Using HSE03 as implemented in VASP, we computed the electron affinity, band gap and ionisation energy of 13 films with (100) faces. The table below summarizes these values. The calculations start from structures that had already been relaxed with PBEsol.

| crystal | crystal structure | film | electron affinity (eV) | band gap (eV) | ionisation energy (eV) |
|---|---|---|---|---|---|
| Al6SbAs2P3(100) | C2 | 6.0 Å | 5.06 | 0.5 | 5.5 |
| GaCu2BSe4(100) | I-4 | 10.8 Å | 4.99 | 0.7 | 5.7 |
| Si3SnCl(100) | – | 13 Å, H-capped, Cl at the surface | 4.95 | 1.2 | 6.2 |
| MgHg2SeS2(100) | I-4m2 | 4.2 Å | 3.83 | 2.2 | 6.0 |
| Zn3CdHgSe5(100) | Imm2 | 6.2 Å | 3.80 | 1.9 | 5.7 |
| PbTe(100) | NiAs type | 4.5 Å | 3.69 | 1.3 | 5.0 |
| HfTiO4(100) | I-4m2 | 7.8 Å | 3.38 | 4.3 | 7.7 |
| Zn5TeSe2S2(100) | Imm2 | 8.0 Å | 3.32 | 2.3 | 5.6 |
| SiGe3(100) | P-4m2 | 9.9 Å, H-capped | 3.24 | 1.5 | 4.7 |
| MgGeN2(100) | Pna2_1 | 8.3 Å | 3.19 | 2.3 | 5.5 |
| Mg4CdS5(100) | I-4m2 | 6.0 Å | 3.09 | 3.4 | 6.5 |
| LaCuSeO(100) | P4/nmm | 6.0 Å | 2.10 | 1.7 | 3.8 |
| KC(100) | Immm | 9.3 Å | 0.92 | 3.6 | 4.5 |

There is a broad tendency for the electron affinity to be smaller in crystals whose band gap is larger. An exception is HfTiO4(100): its band gap is larger than that of LaCuSeO(100) (4.3 eV against 1.7 eV), yet its electron affinity is larger (3.38 eV against 2.10 eV). MgHg2SeS2(100) and SiGe3(100) likewise do not follow the pattern: with a band gap of 2.2 eV, MgHg2SeS2(100) lies above SiGe3(100) at 1.5 eV, but the electron affinity of MgHg2SeS2(100), 3.83 eV, is larger than the 3.24 eV found for SiGe3(100). The largest band gap in the table belongs to HfTiO4(100) (4.3 eV), and the smallest belongs to Al6SbAs2P3(100) (0.5 eV).